**Values of minimum optical phonon frequency and maximum zone-centre phonon frequency without LO shift in crystals that contain antimony**

The table lists the minimum optical phonon frequency and maximum zone-centre phonon frequency without LO shift of 9 crystals that contain antimony, calculated with PET-OMat-S in UPET 0.3.1. The column for mean atomic mass is derived from the formula alone.

```
crystal       structure  min. optical phonon at Γ (cm⁻¹)  mean atomic mass (u)  max. phonon at Γ, no LO shift (cm⁻¹)
InBSb2              R3m                            35.72                  92.3                                   491
KBeSb            P6_3mc                           -27.47                  56.6                                   481
AlSbAs2          Pmn2_1                            38.05                  74.6                                   367
TlSbS2             R-3m                            31.96                  97.6                                   231
Mn2NiPtSb2        P-62m                           -38.22                 101.2                                   228
ScGe2SbTe2         P4mm                           -35.12                  94.5                                   203
Sb2As2Te4SeS       Imm2                          -102.20                 101.5                                   189
Sn3Sb4           P6_3/m                            23.02                 120.5                                   163
MnPd2Sb         Heusler                            88.33                  97.4                                   150
```

Maximum zone-centre phonon frequency without LO shift and mean atomic mass mostly move in opposite directions in this set. The trend does not hold for TlSbS2 compared with ScGe2SbTe2. With a maximum zone-centre phonon frequency without LO shift of 231 cm⁻¹ against 203 cm⁻¹, TlSbS2 still has the higher mean atomic mass, 97.6 u against 94.5 u. The highest maximum zone-centre phonon frequency without LO shift belongs to InBSb2 and the lowest maximum zone-centre phonon frequency without LO shift to MnPd2Sb. Negative entries in the phonon table denote imaginary frequencies. They indicate that the structure is not stable in this form.